This table covers 6 elemental crystals. Listed are effective hole mass and band gap, calculated at the PBEsol level with FLEUR MaX-R8.1. Band gaps calculated with PBEsol are usually smaller than measured ones.

```
crystal        hole mass (mₑ)  band gap (eV)
Se (P3_121)              0.21           0.38
Si (diamond)             0.22           0.48
Si (P6_3/mmc)            0.26           0.30
B (R-3m)                 0.28           1.32
C (diamond)              0.34           4.03
S (P3_121)               0.88           1.92
```

Band gap generally follows effective hole mass: crystals whose effective hole mass is larger mostly have a larger band gap. The tendency does not hold for Si (P6_3/mmc) and Se. With effective hole mass values of 0.26 mₑ and 0.21 mₑ, the band gap of Si (P6_3/mmc) is smaller: 0.30 eV against 0.38 eV. At the top of the effective hole mass range is S with 0.88 mₑ. At the bottom is Se with 0.21 mₑ.